**Calculated values of refractive index, birefringence and volume per atom for crystals that contain fluorine**

The table below lists the refractive index, birefringence and volume per atom of 11 crystals that contain fluorine. I calculated all values with r2SCAN in the unnamed plane-wave code.

```
crystal	structure	long-wavelength refractive index	birefringence, extraordinary less ordinary index	volume per atom (Å³)
BaTiF6	R-3m	1.6	0.0426	14.30
ThK2F6	P-62m	1.5	0.0365	15.82
ZnF2	rutile	1.6	0.0317	11.53
InF3	R-3c	1.5	0.0164	14.79
H4NF	P6_3mc	1.3	0.0008	10.14
CsZnF3	cubic perovskite	1.6	0.0000	15.00
Cs2SnF6	Fm-3m	1.4	0.0000	21.40
BaF2	fluorite	1.5	0.0000	19.80
Ca3PbF8	Pm-3m	1.6	0.0000	14.39
La2HSeSF	P-6m2	2.5	-0.0060	19.75
Ba2CdSe2F2	P-4m2	2.1	-0.1854	25.12
```

On the whole, the volume per atom is smaller where the birefringence is higher, though not in every case. The tendency does not hold for ThK2F6 and H4NF. The birefringence of ThK2F6 is 0.0365 and that of H4NF is 0.0008, but the volume per atom of ThK2F6, 15.82 Å³, is larger than the 10.14 Å³ of H4NF. I find the largest volume per atom for Ba2CdSe2F2, 25.12 Å³, and the smallest for H4NF, 10.14 Å³.